Maximum shift of a host atom and outward shift of the neighbours for germanium vacancies

We start from a table of 8 germanium vacancies. For each one it gives the maximum shift of a host atom and outward shift of the neighbours, as calculated with GFN1-xTB in tblite 0.8.0.

```
crystal     crystal structure                                                                                       defect  max. shift of a host atom (Å)  mean outward shift of neighbours (Å)
Ge3C                     P3m1                                                   Ge vacancy (next to 3 C), cell of 35 atoms                            0.5                                   0.5
Ge9Sn                      Cm                                                   Ge vacancy (site 6 of 9), cell of 29 atoms                            0.2                                  -0.1
Si3Ge2SnC2               P3m1                                                   Ge vacancy (3-fold site), cell of 31 atoms                            0.6                                  -0.6
Si3Ge5                  P-42m  Ge vacancy (next to 1 Ge and 3 Si), −1% biaxial strain in the (001) plane, cell of 31 atoms                            0.5                                  -0.3
Si4Ge5Sn                   Cm                                                   Ge vacancy (site 3 of 5), cell of 29 atoms                            1.9                                  -0.5
SiGe3                    P3m1                                                   Ge vacancy (site 5 of 6), cell of 31 atoms                            0.2                                  -0.1
SiGe6Sn                  P3m1                                                   Ge vacancy (site 2 of 6), cell of 31 atoms                            0.2                                   0.0
Ge5Sn3                    R3m                                                   Ge vacancy (site 4 of 5), cell of 31 atoms                            2.1                                  -0.5
```

On the whole, the outward shift of the neighbours decreases as the maximum shift of a host atom increases. Check the Ge vacancy in Ge3C and the Ge vacancy in Ge9Sn for yourself. The Ge vacancy in Ge3C has the larger maximum shift of a host atom (0.5 Å, against 0.2 Å for the Ge vacancy in Ge9Sn), yet its outward shift of the neighbours (0.5 Å) is larger than that of the Ge vacancy in Ge9Sn (-0.1 Å).